Crystals of four elements: Young's modulus, transverse speed of sound, maximum zone-centre phonon frequency without LO shift and lattice thermal conductivity at 300 K

For 7 crystals of four elements, the table gives the Young's modulus, transverse speed of sound, maximum zone-centre phonon frequency without LO shift and lattice thermal conductivity at 300 K that VASP 6.6.1 yields at the PBEsol level.

```
crystal      structure  Young's modulus (GPa)  transverse speed of sound (km/s)  max. phonon at Γ, no LO shift (cm⁻¹)  lattice thermal conductivity at 300 K (W/(m K))
Sc2AlInN4         R-3m                    311                             4.736                                672.10                                                9
MgAlInO4           R3m                    178                             3.717                                704.44                                               23
AlGaPN          Pmc2_1                    168                             4.128                                695.47                                               33
CaSnB2O6           R-3                    156                             3.811                               1222.11                                               10
GaInBP3           Imm2                    133                             3.484                                625.74                                               23
AlGa2In2Sb5      I-4m2                     65                             2.173                                315.02                                               11
MgZnCdS3          P3m1                     56                             2.365                                365.98                                                9
```

Crystals with a higher Young's modulus mostly have a higher transverse speed of sound as well. An exception is MgAlInO4, whose Young's modulus of 178 GPa is higher than that of AlGaPN (168 GPa), while its transverse speed of sound, 3.717 km/s, is lower than that of AlGaPN, 4.128 km/s. The transverse speed of sound reaches its maximum for Sc2AlInN4 (4.736 km/s) and its minimum for AlGa2In2Sb5 (2.173 km/s).